The table holds calculated formation energy, elastic constant C11, effective electron mass and minimum direct gap. It covers 13 crystals of space group R-3. The calculations used PBE in VASP 6.6.1.

```
crystal    formation energy (eV/atom)  C11 (GPa)  electron mass (mₑ)  minimum direct gap (eV)
LiBiO3                         −1.206     154.00               0.366                     1.30
La2SnPbO6                      −2.393     182.02               1.099                     3.00
ZnSnCl6                        −0.914      36.16               0.529                     1.73
ZnPbCl6                        −0.745      29.88               0.566                     0.80
MgSnO3                         −2.090     272.31               0.283                     2.77
CaSnO3                         −2.266     224.91               0.376                     3.21
TaCd2BiO6                      −1.715     249.60               0.440                     2.00
ZnGeCl6                        −0.772      39.27               0.537                     1.43
CaSnBi2O6                      −1.715     143.41               0.572                     2.74
Li2NbAsO6                      −2.027     305.18               0.728                     2.87
TaPb2BiO6                      −1.757     167.96               0.645                     2.01
ZnSiCl6                        −0.915      44.49               0.534                     2.24
SiSn3O8                        −1.701     384.66               0.154                     1.06
```

In most cases a higher formation energy goes with a lower elastic constant C11. This is a tendency, not a law. An exception: SiSn3O8 has a higher formation energy than La2SnPbO6 (−1.701 eV/atom against −2.393 eV/atom). Its elastic constant C11 is higher all the same (384.66 GPa against 182.02 GPa). Split the table. The 4 crystals that contain chlorine average 37.45 GPa in elastic constant C11. The others average 231.56 GPa.